Calculated Poisson's ratio, volume per atom and Young's modulus for crystals of space group Imm2 that contain sulfur

For 16 crystals of space group Imm2 that contain sulfur, the Poisson's ratio, volume per atom and Young's modulus were calculated with MACE-MPA-0 using MACE. The values are given below.

```
crystal     Poisson's ratio  volume per atom (Å³)  Young's modulus (GPa)
Zn2Hg2PbS5           0.3764                  25.1                     33
CdHg2Se2S            0.3577                  29.4                     35
Cd3TeSeS             0.3484                  30.8                     37
HfPtSe2S2            0.3279                  22.9                     41
CdHg2S3              0.3619                  26.9                     41
Zn2CdTeS2            0.3406                  24.9                     49
MgZn2TeS2            0.3331                  24.3                     51
MgZn2Hg2S5           0.3344                  23.3                     57
Mg2Zn2CdS5           0.3345                  22.5                     60
TaReTe2S2            0.3339                  23.3                     65
MnCrS2               0.2443                  16.1                     67
MgZn4S5              0.3205                  20.8                     73
Zn7SeS6              0.3069                  20.7                     80
MgZn4S3O2            0.3155                  16.9                     86
TiNiS2               0.3272                  14.9                     97
TaNbCS               0.2941                  13.6                    234
```

In terms of volume per atom, Cd3TeSeS comes out on top with 30.8 Å³, and TaNbCS at the bottom with 13.6 Å³. Young's modulus and volume per atom run roughly against each other: the crystals with a higher Young's modulus mostly have a smaller volume per atom. Exceptions exist, such as MgZn2TeS2 compared with HfPtSe2S2. The Young's modulus of MgZn2TeS2 (51 GPa) is higher than that of HfPtSe2S2 (41 GPa), but its volume per atom (24.3 Å³) is larger than 22.9 Å³. The same is seen when Cd3TeSeS is compared with Zn2Hg2PbS5. Although the Young's modulus of Cd3TeSeS is higher (37 GPa vs. 33 GPa), the volume per atom of Cd3TeSeS is larger, at 30.8 Å³ compared with 25.1 Å³ for Zn2Hg2PbS5. The 5 crystals that contain cadmium have a mean volume per atom of 26.9 Å³. For the remaining crystals it is 20.2 Å³.